Computed effective electron mass and band gap of selected crystals of three elements

The following table summarises effective electron mass and band gap for 9 crystals of three elements. The values were computed in SIESTA at the AM05 level. Relaxation of the structures had been carried out beforehand with PBE. The column of mean atomic mass is derived from the chemical formula alone.

| crystal | structure | mean atomic mass (u) | electron mass (mₑ) | band gap (eV) |
|---|---|---|---|---|
| Mg5ZnO6 | C2/m | 23.6 | 0.31 | 3.4 |
| NaLiBr2 | P4/mmm | 47.4 | 0.32 | 3.0 |
| LiTlBr2 | P4/mmm | 92.8 | 0.36 | 1.9 |
| Sr2NF | R-3m | 52.1 | 0.32 | 1.5 |
| LaAsS3 | P2_1/m | 62.0 | 0.43 | 1.2 |
| GaInO3 | Cm | 46.5 | 0.15 | 1.0 |
| In2CdO4 | spinel | 58.0 | 0.14 | 0.9 |
| ScInN2 | P4/nmm | 46.9 | 0.30 | 0.5 |
| VGaO4 | Cmmm | 30.8 | 0.70 | 0.4 |

For the crystals listed, the mean atomic mass shows no clear dependence on the effective electron mass.